**Results for crystals that contain thorium: mean nearest-neighbour distance and longitudinal speed of sound**

Using the unnamed code and PBEsol, we obtained the mean nearest-neighbour distance and longitudinal speed of sound of 6 crystals that contain thorium, listed in the table that follows.

```
crystal	mean nearest-neighbour distance (Å)	longitudinal speed of sound (km/s)
ThBi (CsCl type)	3.37	3.150
ThBi (NiAs type)	3.24	3.134
ThLaPt4Si4 (Cmmm)	2.58	4.338
ThPt2Si2 (Fmmm)	2.58	4.427
ThZr2O6 (C2/m)	2.06	5.753
ThZrTiO6 (Cm)	1.99	5.998
```

Broadly, where the longitudinal speed of sound is higher, the mean nearest-neighbour distance is smaller. One departure concerns ThBi (CsCl type) and ThBi (NiAs type). With 3.150 km/s, ThBi (CsCl type) has a higher longitudinal speed of sound than ThBi (NiAs type) with 3.134 km/s, but its mean nearest-neighbour distance is larger: 3.37 Å compared with 3.24 Å.